**Calculated density of states near the Fermi level, maximum atomic spin moment and change in volume per atom of ruthenium-doped crystals**

Calculations with PBEsol in the unnamed plane-wave code gave the density of states near the Fermi level, maximum atomic spin moment and change in volume per atom of 11 ruthenium-doped crystals. The table shows the results.

```
crystal     crystal structure                      defect  DOS within 0.4 eV of the Fermi level (states/eV per atom)  max. spin moment of an atom (μB)  change in volume (%)
ZrTi2CrN4                  Cm  Ru-doped, cell of 32 atoms                                                      0.334                              1.59                  0.02
Sc5Co4Ni               P4/mmm  Ru-doped, cell of 40 atoms                                                      0.557                              0.48                  0.44
Fe2CoGe                 F-43m  Ru-doped, cell of 32 atoms                                                      0.686                              2.66                  1.16
Mn2CoIrGe2              P-6m2  Ru-doped, cell of 36 atoms                                                      0.724                              2.77                 -0.48
CrIr3              Cu3Au type  Ru-doped, cell of 32 atoms                                                      0.774                              1.61                 -0.17
MnFe2Si               Heusler  Ru-doped, cell of 32 atoms                                                      0.795                              2.42                  1.29
FeGe                    P2_13  Ru-doped, cell of 32 atoms                                                      0.825                              1.25                  1.29
CoCuAg                   P3m1  Ru-doped, cell of 27 atoms                                                      0.860                              1.74                  0.85
FeCo2Si               Heusler  Ru-doped, cell of 32 atoms                                                      1.018                              2.75                  1.29
FeCo2NiB2                  Cm  Ru-doped, cell of 36 atoms                                                      1.021                              1.92                  1.26
TaCo2             cubic Laves  Ru-doped, cell of 24 atoms                                                      1.390                              0.39                  1.57
```

There is a trend between the change in volume per atom and the density of states near the Fermi level. Crystals with a larger change in volume per atom mostly show a higher density of states near the Fermi level. Ru-doped ZrTi2CrN4 and Ru-doped Mn2CoIrGe2 break the pattern. The change in volume per atom is 0.02 % for Ru-doped ZrTi2CrN4 and -0.48 % for Ru-doped Mn2CoIrGe2. The density of states near the Fermi level is 0.334 states/eV per atom for Ru-doped ZrTi2CrN4 and 0.724 states/eV per atom for Ru-doped Mn2CoIrGe2, so that of Ru-doped ZrTi2CrN4 is lower. The density of states near the Fermi level ranges from 0.334 states/eV per atom for Ru-doped ZrTi2CrN4 to 1.390 states/eV per atom for Ru-doped TaCo2.